**Calculated band gap, effective electron mass, effective hole mass and volume per atom of crystals of space group Fmm2**

This table gives band gap, effective electron mass, effective hole mass and volume per atom for 12 crystals of space group Fmm2. The values are not measured. They were calculated with r2SCAN, using the unnamed code.

| crystal | band gap (eV) | electron mass (mₑ) | hole mass (mₑ) | volume per atom (Å³) |
|---|---|---|---|---|
| CdCu2SiSe2S2 | 1.097 | 0.2 | 0.46 | 20.674 |
| Li3PSe2S2 | 2.201 | 0.6 | 1.32 | 21.056 |
| MgCu2SiSe2S2 | 1.670 | 0.2 | 0.57 | 20.164 |
| Si9GeSn2 | 0.369 | 0.2 | 0.24 | 23.718 |
| AlB3As2P2 | 0.895 | 0.3 | 0.25 | 14.747 |
| Zr2HfSnSe2O6 | 1.722 | 0.4 | 0.76 | 15.726 |
| K3PSe2S2 | 2.540 | 0.8 | 1.26 | 29.506 |
| Al6Ag2AsP3Te4 | 0.922 | 0.4 | 0.66 | 25.541 |
| ZnCd3Te2Se2 | 0.990 | 0.1 | 0.23 | 30.220 |
| Na3PSe2S2 | 2.004 | 0.6 | 0.79 | 22.984 |
| TiZnCu2Se2S2 | 0.582 | 1.2 | 0.96 | 20.307 |
| Cu2HgSiSe2S2 | 0.535 | 0.1 | 0.39 | 20.836 |

Knowing the band gap of a crystal in this table does not tell us much about its volume per atom. The series Li3PSe2S2 21.056 Å³, Na3PSe2S2 22.984 Å³, K3PSe2S2 29.506 Å³ differs in one element only, which moves down a group of the periodic table. Along the series the volume per atom increases at every step.